Calculated with MACE-MPA-0 in MACE: mean nearest-neighbour distance and density for 13 crystals of space group P-6. The mean atomic mass is fixed by the formula and is not a result of the runs.

| crystal | mean nearest-neighbour distance (Å) | mean atomic mass (u) | density (g/cm³) |
|---|---|---|---|
| Mn3Co3As2P | 2.33 | 58.0 | 7.665 |
| Sc2Ru2AsP | 2.57 | 66.3 | 6.960 |
| Co3W3SiGe2 | 2.38 | 100.2 | 12.799 |
| NbRuN2 | 2.04 | 55.5 | 8.375 |
| LuYH6O6 | 1.18 | 26.1 | 5.074 |
| TaRuN2 | 2.04 | 77.5 | 11.874 |
| Hf2Ru2AsP | 2.54 | 110.8 | 11.754 |
| Ta2NbV3N6 | 1.99 | 57.6 | 9.130 |
| Sr2Hg2TeC | 2.93 | 119.3 | 7.334 |
| Ta5NbC6 | 2.15 | 89.1 | 12.029 |
| TaNbN2 | 2.07 | 75.5 | 10.924 |
| Ti3CrMo2N6 | 1.98 | 39.3 | 6.377 |
| VRuN2 | 1.97 | 45.0 | 7.646 |

Of all entries, Sr2Hg2TeC has the largest mean nearest-neighbour distance, 2.93 Å, and LuYH6O6 the smallest mean nearest-neighbour distance, 1.18 Å. Crystals with a higher mean atomic mass mostly have a larger mean nearest-neighbour distance, with some exceptions. Compare TaRuN2 and Mn3Co3As2P. TaRuN2 has a higher mean atomic mass (77.5 u vs 58.0 u), but its mean nearest-neighbour distance is smaller: 2.04 Å vs 2.33 Å. A further exception is Ta5NbC6 versus Sc2Ru2AsP. Despite the higher mean atomic mass of Ta5NbC6, 89.1 u against 66.3 u, its mean nearest-neighbour distance is smaller, 2.15 Å against 2.57 Å.